## Crystals of two elements: densities of states at the Fermi level

This section reports the densities of states at the Fermi level of 17 crystals of two elements. The values were computed at the PBEsol level using SIESTA. The column of mean atomic masses is derived from the formula, not from the calculations.

```
crystal              mean atomic mass (u)  DOS at the Fermi level (states/eV per atom)
CoB (Pnma)                          34.87                                         0.10
Ag5As (R32)                        102.38                                         0.25
Ga9Pb (C2)                          83.47                                         0.30
LiAg3 (P6_3/mmc)                    82.64                                         0.31
TaSi2 (Fddd)                        79.04                                         0.31
Cu5As (R32)                         65.44                                         0.33
TaZn2 (cubic Laves)                103.90                                         0.35
Ge9Pb (C2)                          86.09                                         0.35
PO2 (fluorite)                      20.99                                         0.36
CaGa5 (F-43m)                       64.78                                         0.58
HfNi2 (cubic Laves)                 98.63                                         0.61
GaPt3 (Cu3Au type)                 163.74                                         0.68
InPt3 (Cu3Au type)                 175.01                                         0.82
TiTa (P3m1)                        114.41                                         1.45
TiV (Cmmm)                          49.40                                         2.07
V3Ga (Pm-3n)                        55.64                                         2.11
HfV2 (cubic Laves)                  93.46                                         2.20
```

The density of states at the Fermi level ranges from 0.10 states/eV per atom for CoB to 2.20 states/eV per atom for HfV2. There is no discernible relation between the mean atomic mass and the density of states at the Fermi level in these data. A mean density of states at the Fermi level of 2.13 states/eV per atom is found for the 3 crystals that contain vanadium. The rest of the table gives a mean of 0.49 states/eV per atom.